### Crystals of three elements: maximum zone-centre phonon frequency without LO shift, density and volume per atom

Below are maximum zone-centre phonon frequency without LO shift, density and volume per atom for 9 crystals of three elements. They come from calculations with r2SCAN, carried out in VASP 6.6.1.

```
crystal,"max. phonon at Γ, no LO shift (cm⁻¹)",density (g/cm³),volume per atom (Å³)
AlInPt (half-Heusler),215.16,9.487,19.65
Al4AsP3 (Pmm2),441.18,2.720,21.05
ZrHfO4 (Cmmm),796.14,7.306,12.64
ZrV3C4 (Pm-3m),794.83,6.042,10.03
Nb2PbC (P6_3/mmc),618.07,10.161,16.55
B2SbP (P-4m2),711.14,4.941,14.65
LuTlO2 (R-3m),488.58,10.537,16.21
InAgAu2 (F-43m),127.66,13.890,18.43
NbSiBi (P4/nmm),365.76,9.334,19.57
```

The volume per atom is largest for Al4AsP3, with 21.05 Å³, and smallest for ZrV3C4, with 10.03 Å³. On the whole, the volume per atom falls as the maximum zone-centre phonon frequency without LO shift rises: where the maximum zone-centre phonon frequency without LO shift is higher, the volume per atom is mostly smaller. Compare Al4AsP3 and InAgAu2: maximum zone-centre phonon frequency without LO shift 441.18 cm⁻¹ and 127.66 cm⁻¹, volume per atom 21.05 Å³ and 18.43 Å³. Here the crystal with the higher maximum zone-centre phonon frequency without LO shift has the larger volume per atom, against the trend.